**Band gap, effective hole mass and effective electron mass computed for crystals of three elements**

For 9 crystals of three elements, the band gap, effective hole mass and effective electron mass were calculated with rSCAN in VASP and collected in the table below. The crystal structures had been relaxed beforehand with rev-vdW-DF2.

```
crystal          band gap (eV)  hole mass (mₑ)  electron mass (mₑ)
MgSn7O8 (R3m)             0.81             1.8                0.90
AlBN2 (Pmm2)              3.14             1.7                0.48
MgSn5O6 (P4mm)            0.76             1.2                0.39
MoTeSe (P6_3mc)           0.76             1.1                0.54
GeSn7O8 (Cm)              1.56             1.0                0.34
AlBP2 (Pmm2)              0.69             0.5                0.42
Ge4Se3S (Pm)              0.93             0.5                0.25
AlBAs2 (Pmm2)             0.59             0.5                0.40
Sn3SeS2 (C2/m)            0.33             0.1                0.22
```

The table showed a tendency for crystals of larger effective hole mass to have a larger effective electron mass. Compared with AlBP2, MgSn5O6 had a larger effective hole mass, 1.2 mₑ against 0.5 mₑ, but a smaller effective electron mass, 0.39 mₑ against 0.42 mₑ, contrary to the tendency. GeSn7O8 and AlBAs2 likewise did not follow the tendency: with 1.0 mₑ against 0.5 mₑ, GeSn7O8 had the larger effective hole mass, while its effective electron mass was smaller, at 0.34 mₑ against 0.40 mₑ for AlBAs2. MgSn7O8 showed the largest effective hole mass in the table (1.8 mₑ), while the smallest effective hole mass, 0.1 mₑ, was found for Sn3SeS2. Averaged over the 3 crystals that contain oxygen, the effective hole mass was 1.3 mₑ, and over the rest 0.7 mₑ.